Density, volume per atom and minimum direct gap, crystals that contain magnesium

Density, volume per atom and minimum direct gap of 11 crystals that contain magnesium, from PBE+D3(BJ) calculations in SIESTA. The mean atomic mass is not a calculated result. It follows from the formula.

```
crystal,structure,mean atomic mass (u),density (g/cm³),volume per atom (Å³),minimum direct gap (eV)
MgTe,zinc blende,76,3.75,33.6,2.59
Mg2HgTe2Se,P3m1,97,5.10,31.7,0.62
MgZnTe2,P3m1,86,4.55,31.5,1.45
Mg2BiCl,R3m,73,4.65,26.2,0.24
MgS,wurtzite,28,2.06,22.7,3.52
MgZnS10,C2/m,34,2.58,22.0,0.82
MgSnO2,Imma,44,4.37,16.6,1.64
MgZnO2,R3m,30,4.18,12.1,1.64
CaMg3H8,Immm,10,1.51,11.1,3.37
Mg3GeO4,Cmmm,26,4.09,10.6,2.26
MgSiO3,R-3,20,3.73,8.9,5.96
```

The highest density belongs to Mg2HgTe2Se at 5.10 g/cm³, the lowest density to CaMg3H8 at 1.51 g/cm³. Where density is higher, mean atomic mass is mostly higher as well.

For Mg3GeO4 the density is higher than for MgZnS10 (4.09 g/cm³, 2.58 g/cm³), but the mean atomic mass is lower (26 u, 34 u). Density is mean atomic mass over volume per atom. Each atom of MgZnS10 occupies 22.0 Å³, while in Mg3GeO4 it is only 10.6 Å³, so MgZnS10 is less dense although its atoms are heavier. MgTe and MgSiO3 have nearly the same density (3.75 g/cm³, 3.73 g/cm³) but clearly different mean atomic mass (76 u, 20 u).